# Comparing longitudinal speeds of sound across crystals of space group P2/m

The longitudinal speeds of sound shown below were not measured but calculated, with PET-MAD-S 1.6 in UPET, for 14 crystals of space group P2/m. We should keep in mind that the mean atomic mass is fixed by the formula and is therefore not a calculated result.

\begin{tabular}{lrr}
\hline
crystal & longitudinal speed of sound (km/s) & mean atomic mass (u) \\
\hline
TaNbRe2 & 4.17 & 161.57 \\
Hf4Si3Ge & 4.16 & 108.86 \\
Ta2NbWSe8 & 4.04 & 105.87 \\
NbMo5 & 5.43 & 95.44 \\
Ta2NbWS8 & 5.05 & 74.59 \\
ScVMo2 & 5.77 & 71.95 \\
Zr4Si3Ge & 5.07 & 65.22 \\
Ta2NbWO8 & 6.54 & 63.89 \\
HfTiMo2N4 & 7.28 & 59.29 \\
ZrHfTi6N8 & 8.02 & 41.81 \\
Sc3Ga2InN6 & 7.94 & 39.43 \\
Y2ScAlN4 & 7.90 & 38.22 \\
Na2LiSc3S6 & 7.18 & 31.68 \\
YSc2Al3N6 & 9.11 & 28.65 \\
\hline
\end{tabular}

Of all the crystals listed, YSc2Al3N6 has the highest longitudinal speed of sound (9.11 km/s) and Ta2NbWSe8 the lowest (4.04 km/s). In most cases, the crystal with the higher mean atomic mass of a pair is also the one whose longitudinal speed of sound is lower, so one property tends to fall as the other rises. An exception can be found in ZrHfTi6N8 and Na2LiSc3S6. With 41.81 u, ZrHfTi6N8 has a higher mean atomic mass than Na2LiSc3S6 with 31.68 u, yet its longitudinal speed of sound (8.02 km/s) is higher than the longitudinal speed of sound of Na2LiSc3S6 (7.18 km/s). We see the same kind of exception when we compare TaNbRe2 with Ta2NbWSe8. The mean atomic mass of TaNbRe2 is higher, 161.57 u rather than 105.87 u, but its longitudinal speed of sound is higher, with 4.17 km/s for TaNbRe2 and 4.04 km/s for Ta2NbWSe8. It can also help to split the table into groups. The 5 crystals that contain nitrogen have a mean longitudinal speed of sound of 8.05 km/s, while the rest have a mean of 5.27 km/s.